**Computed shear modulus, longitudinal speed of sound and mean nearest-neighbour distance of crystals of space group C2/m**

The table lists shear modulus, longitudinal speed of sound and mean nearest-neighbour distance for 14 crystals of space group C2/m, calculated at the MACE-MPA-0 level with MACE.

| crystal | shear modulus (GPa) | longitudinal speed of sound (km/s) | mean nearest-neighbour distance (Å) |
|---|---|---|---|
| GeSnBi4Te8 | 8.4 | 2.5 | 3.04 |
| CuAu2Sn3 | 18.7 | 3.1 | 2.75 |
| K2TlBi3S6 | 20.1 | 3.4 | 2.96 |
| NaLiY2Se4 | 22.6 | 3.9 | 2.89 |
| Rb2LaLuS4 | 23.8 | 4.0 | 2.90 |
| Fe3Pt2 | 56.1 | 4.4 | 2.62 |
| RuSnPb2O6 | 49.4 | 4.7 | 2.14 |
| Mg3ZnSe4 | 38.1 | 5.0 | 2.72 |
| ScInCu2O4 | 34.5 | 5.6 | 1.93 |
| Al5Cu | 21.7 | 5.6 | 2.77 |
| In2SiGeO7 | 50.6 | 6.1 | 1.78 |
| Zr3Hf2O10 | 90.3 | 6.8 | 2.21 |
| Ti2NbAl9 | 95.3 | 8.3 | 2.66 |
| Sc2C3N6 | 51.7 | 8.7 | 1.40 |

Among these crystals, Sc2C3N6 shows the highest longitudinal speed of sound and GeSnBi4Te8 the lowest, with 8.7 km/s and 2.5 km/s. Crystals with a higher shear modulus mostly have a higher longitudinal speed of sound as well. An exception is Fe3Pt2: its shear modulus is higher than that of ScInCu2O4 (56.1 GPa against 34.5 GPa), yet its longitudinal speed of sound is lower (4.4 km/s against 5.6 km/s). Crystals that contain tin (3 in total) average 3.4 km/s in longitudinal speed of sound, the others 5.6 km/s.